**Results for point defects in crystals that contain iron, density of states near the Fermi level, outward shift of the neighbours and defect formation energy**

Below, the density of states near the Fermi level, outward shift of the neighbours and defect formation energy of 12 point defects in crystals that contain iron are shown. These values were obtained from PBEsol calculations in the unnamed code.

| crystal | crystal structure | defect | DOS within 0.4 eV of the Fermi level (states/eV per atom) | mean outward shift of neighbours (Å) | defect formation energy (eV) |
|---|---|---|---|---|---|
| Fe3Sn | Fm-3m | Fe-on-Sn antisite, cell of 32 atoms | 0.88 | −0.15 | −0.24 |
| Zr6Al2Fe | P-62m | Fe-on-Zr antisite (13-fold site), cell of 27 atoms | 1.08 | −0.06 | 1.47 |
| Mn2Fe2Co | I4mm | Mn vacancy (next to 4 Co and 4 Fe), cell of 24 atoms | 1.23 | −0.03 | 2.22 |
| FeNi4Pd2Pt | Pmm2 | Fe vacancy, −0.5% biaxial strain in the (010) plane, cell of 31 atoms | 1.18 | −0.02 | 1.88 |
| Fe2Co3Cu3 | P4mm | Fe-on-Cu antisite (next to 2 Co, 6 Cu and 4 Fe), cell of 32 atoms | 0.87 | −0.01 | −0.10 |
| FeCoNi6 | P4/mmm | Co-on-Ni antisite (next to 4 Fe and 8 Ni), cell of 32 atoms | 1.13 | 0.00 | 0.02 |
| FeNi6Pt | P4/mmm | Fe-on-Ni antisite (next to 8 Ni and 4 Pt), cell of 32 atoms | 1.14 | 0.00 | −0.20 |
| Ga5Fe3Co8 | R-3m | Ga-on-Fe antisite (site 1 of 2), cell of 48 atoms | 0.53 | 0.01 | −0.20 |
| FeCo | CsCl type | Co-on-Fe antisite, cell of 32 atoms | 0.77 | 0.02 | 0.25 |
| FeCuSe2 | P-42m | Cu-on-Fe antisite, cell of 32 atoms | 0.47 | 0.05 | 0.53 |
| Fe2O3 | R-3c | Fe vacancy, cell of 39 atoms | 0.74 | 0.08 | −1.85 |
| Al3Fe2 | I4/mmm | Al-on-Fe antisite, cell of 25 atoms | 0.61 | 0.13 | 1.66 |

The density of states near the Fermi level ranges from 0.47 states/eV per atom for the Cu-on-Fe antisite in FeCuSe2 to 1.23 states/eV per atom for the Mn vacancy in Mn2Fe2Co. On the whole, the density of states near the Fermi level is lower in crystals whose outward shift of the neighbours is larger. The trend is not without exceptions. The Fe vacancy in FeNi4Pd2Pt is an exception. Its outward shift of the neighbours is larger than that of the Fe-on-Sn antisite in Fe3Sn (−0.02 Å against −0.15 Å). Yet its density of states near the Fermi level, 1.18 states/eV per atom, is higher than that of the Fe-on-Sn antisite in Fe3Sn, 0.88 states/eV per atom. The crystals that contain nickel number 3. A mean density of states near the Fermi level of 1.15 states/eV per atom is found for them, against 0.80 states/eV per atom for the rest.